Crystals of space group P-4m2 that contain fluorine, with calculated bulk modulus, elastic constant C11 and elastic constant C13

The following 10 crystals of space group P-4m2 that contain fluorine were calculated with PET-MAD-S 1.6 in UPET, and the table reports their bulk modulus, elastic constant C11 and elastic constant C13. Unlike the other columns, the mean atomic mass is obtained from the formula rather than from the calculations.

| crystal | bulk modulus (GPa) | C11 (GPa) | C13 (GPa) | mean atomic mass (u) |
|---|---|---|---|---|
| Ba2CdSe2F2 | 46 | 89.82 | 35.1 | 83 |
| Y3Ge2F | 68 | 95.94 | 57.5 | 72 |
| Sr2CdSe2F2 | 54 | 105.79 | 37.0 | 69 |
| Y3SiGeF | 69 | 92.87 | 59.7 | 64 |
| Y3Si2F | 70 | 88.54 | 62.2 | 57 |
| ZrHfN2F2 | 223 | 318.96 | 106.9 | 56 |
| Ca2CdSe2F2 | 59 | 117.46 | 39.5 | 56 |
| Cu2NF | 114 | 129.40 | 95.3 | 40 |
| Co2NF | 149 | 211.35 | 173.0 | 38 |
| Ni2NF | 153 | 225.43 | 130.2 | 38 |

The elastic constants C13 and bulk moduli broadly follow each other: where the elastic constant C13 is higher, the bulk modulus is mostly higher too. Co2NF and ZrHfN2F2 run counter to this tendency. Co2NF has the higher elastic constant C13 of the two, 173.0 GPa against 106.9 GPa, but a lower bulk modulus, 149 GPa against 223 GPa. Of all entries, ZrHfN2F2 shows the highest bulk modulus (223 GPa). At the other end stands Ba2CdSe2F2, with 46 GPa. The 4 crystals that contain nitrogen have a mean bulk modulus of 160 GPa, compared with 61 GPa for the others.